Results for point defects in crystals that contain copper: outward shift of the neighbours, maximum gap near the Fermi level and maximum shift of a host atom

Scope: 8 point defects in crystals that contain copper. Quantities: outward shift of the neighbours, maximum gap near the Fermi level and maximum shift of a host atom. Method: r2SCAN, run in the unnamed code.

```
crystal,crystal structure,defect,mean outward shift of neighbours (Å),max. gap near the Fermi level (eV),max. shift of a host atom (Å)
Cd3Cu2Sn3O8,C2,"Sn vacancy (site 1 of 2), cell of 31 atoms",0.324,0.51,1.75
CuAgBr2,P-4m2,"Ag-on-Cu antisite, cell of 32 atoms",0.235,0.77,0.24
Na2Cu2TeO6,C2/m,"Cu vacancy, cell of 32 atoms",0.233,0.94,0.35
InCuO2,P6_3/mmc,"Cu vacancy, cell of 31 atoms",0.075,0.79,0.11
CuGeF6,P-1,"Cu vacancy, cell of 31 atoms",0.064,3.95,0.29
GaCuO2,R-3m,"Cu vacancy, cell of 27 atoms",0.034,1.74,0.06
Zn2InCuSe4,I-42m,"Se vacancy, cell of 31 atoms",0.024,0.99,0.79
NaCu7O4,C2/m,"O vacancy (3-fold site), cell of 23 atoms",-0.201,1.09,0.65
```

The outward shift of the neighbours is largest for the Sn vacancy in Cd3Cu2Sn3O8, at 0.324 Å, and smallest for the O vacancy in NaCu7O4, at -0.201 Å. Sorting by maximum gap near the Fermi level shows a tendency: a larger maximum gap near the Fermi level is usually paired with a smaller outward shift of the neighbours. One exception is the Cu vacancy in CuGeF6 against the Se vacancy in Zn2InCuSe4: the Cu vacancy in CuGeF6 has the larger maximum gap near the Fermi level (3.95 eV against 0.99 eV), yet its outward shift of the neighbours is larger (0.064 Å against 0.024 Å).